The table lists the lattice parameter a and formation energy of 8 crystals of space group P-6m2 that contain tellurium, calculated with SevenNet-0+D3(BJ) in SevenNet.

```
crystal    a (Å)  formation energy (eV/atom)
GaInTe2    4.208                       −0.29
GaTe       4.087                       −0.32
GaInTeSe   4.027                       −0.36
Ga2TeSe    3.933                       −0.43
WMoTe2Se2  3.402                       −0.43
MoTeSe     3.396                       −0.52
Mo2TeSe3   3.339                       −0.62
Y2Te2O     3.939                       −1.97
```

The formation energy and the lattice parameter a tend to increase together: crystals with a higher formation energy mostly have a larger lattice parameter a. This does not hold for WMoTe2Se2 and Y2Te2O: WMoTe2Se2 has the higher formation energy of the two, −0.43 eV/atom compared with −1.97 eV/atom, while its lattice parameter a of 3.402 Å is smaller than the 3.939 Å of Y2Te2O. The largest lattice parameter a in the table is that of GaInTe2, 4.208 Å, and the smallest is that of Mo2TeSe3, 3.339 Å. The mean lattice parameter a is 3.379 Å for the 3 crystals that contain molybdenum and 4.039 Å for all other crystals in the table.